### Band gaps for a set of crystals of space group Pmn2_1

The table lists the band gaps of 12 crystals of space group Pmn2_1, calculated with LAK in VASP. All structures had been relaxed with r2SCAN first. The mean atomic mass is not a calculated result but follows from the formula.

| crystal | mean atomic mass (u) | band gap (eV) |
|---|---|---|
| ZrHfSi2 | 81 | 0.000 |
| Pd2GeSn | 101 | 0.000 |
| InAgSe2 | 95 | 0.000 |
| TiWO4 | 49 | 0.000 |
| NiIrSi2 | 77 | 0.000 |
| Cd2SeS | 84 | 1.514 |
| Ag3PS4 | 60 | 1.944 |
| InHO2 | 37 | 2.806 |
| YScO3 | 36 | 2.888 |
| YSc3O6 | 32 | 3.270 |
| GaHO2 | 26 | 4.384 |
| AlHO2 | 15 | 7.258 |

Crystals with a higher mean atomic mass mostly have a smaller band gap. The trend fails for Cd2SeS against TiWO4. With the higher mean atomic mass (84 u against 49 u), Cd2SeS has the larger band gap (1.514 eV against 0.000 eV). The 3 crystals that contain hydrogen have a mean band gap of 4.816 eV, the others one of 1.068 eV. Down one group (AlHO2 7.258 eV, GaHO2 4.384 eV, InHO2 2.806 eV), the band gap decreases at every step.